I have now computed density and maximum zone-centre phonon frequency without LO shift for 16 crystals of space group P-6m2 that contain germanium with MACE-MPA-0, running MACE, and the results are collected in the following table.

\begin{tabular}{lrr}
\hline
crystal & density (g/cm³) & max. phonon at Γ, no LO shift (cm⁻¹) \\
\hline
Pt4GePb & 17.01 & 167.85 \\
Pd4GeSn & 10.40 & 210.43 \\
GaCo2Pt2Ge & 12.93 & 214.54 \\
NiPd2RuGe2 & 10.16 & 222.46 \\
TiCo2Pt2Ge & 12.27 & 239.05 \\
Cr3Fe3Ge2 & 8.28 & 247.35 \\
Ni4PtGe & 11.18 & 261.99 \\
BaAlGe & 4.60 & 283.34 \\
Ni2Pd2SiGe & 9.10 & 295.72 \\
Ni2Ir2SiGe & 13.18 & 333.80 \\
Ti4SiGe & 5.21 & 337.31 \\
CdGeAs4C2 & 6.11 & 384.55 \\
HfCo6Si3Ge3 & 8.42 & 405.45 \\
ZrCo6Si3Ge3 & 7.48 & 418.97 \\
Ge3C & 5.21 & 616.74 \\
In2CdGeO6 & 6.14 & 723.57 \\
\hline
\end{tabular}

Pt4GePb comes out with the highest density in the table, 17.01 g/cm³, while the lowest density, 4.60 g/cm³, belongs to BaAlGe. As far as I can see, the maximum zone-centre phonon frequency without LO shift tends to run against the density: where the density is higher, the maximum zone-centre phonon frequency without LO shift is usually lower. I note an exception in Ni2Ir2SiGe compared with NiPd2RuGe2: its density is higher (13.18 g/cm³ versus 10.16 g/cm³), while its maximum zone-centre phonon frequency without LO shift is higher (333.80 cm⁻¹ versus 222.46 cm⁻¹). The same kind of exception appears for HfCo6Si3Ge3 and BaAlGe. With 8.42 g/cm³, the density of HfCo6Si3Ge3 is higher than the 4.60 g/cm³ of BaAlGe, yet the maximum zone-centre phonon frequency without LO shift of HfCo6Si3Ge3, 405.45 cm⁻¹, is higher than that of BaAlGe, 283.34 cm⁻¹. Averaged over the 4 crystals that contain platinum, the density is 13.35 g/cm³. For the rest it is 7.86 g/cm³. CdGeAs4C2 and In2CdGeO6 have nearly the same density (6.11 g/cm³ and 6.14 g/cm³), yet their maximum zone-centre phonon frequency without LO shift differs clearly, at 384.55 cm⁻¹ against 723.57 cm⁻¹.

These results do not establish that all of the crystals can be made. Some of them exist so far only on paper.